## Calculated change in volume per atom and distance to the site's neighbours of point defects in crystals that contain silver

The following table contains change in volume per atom and distance to the site's neighbours for 13 point defects in crystals that contain silver. The values were calculated with MACE 0.3.16 at the MACE-MPA-0 level.

| crystal | crystal structure | defect | change in volume (%) | mean distance to neighbours (Å) |
|---|---|---|---|---|
| CsAgF3 | I4/mcm | 16.7% Cl | 14.2 | 2.4266 |
| GaAgO2 | P6_3/mmc | 12.5% Sn | 2.3 | 2.0946 |
| AgIrRu2 | Pmmm | 25% Pd | 1.7 | 2.7833 |
| BaAg2S2 | C2/m | 25% As, −3% biaxial strain in the (10-10) plane | 1.2 | 2.6510 |
| Na4Ag4Te2SeS | I4mm | Mn-doped, cell of 24 atoms | 1.2 | 3.0254 |
| Zr2Ag | I4/mmm | 11.1% In | 0.6 | 3.1247 |
| Al5NiCu2Ag2 | Cm | Zn-doped, cell of 30 atoms | −0.1 | 2.6295 |
| GaAg3 | Cu3Au type | Al-doped, cell of 32 atoms | −0.3 | 2.8996 |
| Cu3Ag3Sn2 | Pmm2 | 25% In | −0.5 | 2.9200 |
| AgBr | wurtzite | Cl-doped, cell of 48 atoms | −0.5 | 2.6439 |
| CuAg5Sn2 | Pm | 25% Cd | −0.9 | 2.9737 |
| Cu2Ag | P-3m1 | Li-doped, cell of 27 atoms | −1.6 | 2.7190 |
| AgI | zinc blende | Co-doped, cell of 32 atoms | −2.3 | 2.6193 |

Of all entries, the distance to the site's neighbours is largest for Zr2Ag with 11.1% In (3.1247 Å) and smallest for GaAgO2 with 12.5% Sn (2.0946 Å). For these crystals, the change in volume per atom cannot be judged from the distance to the site's neighbours, as no clear trend is seen.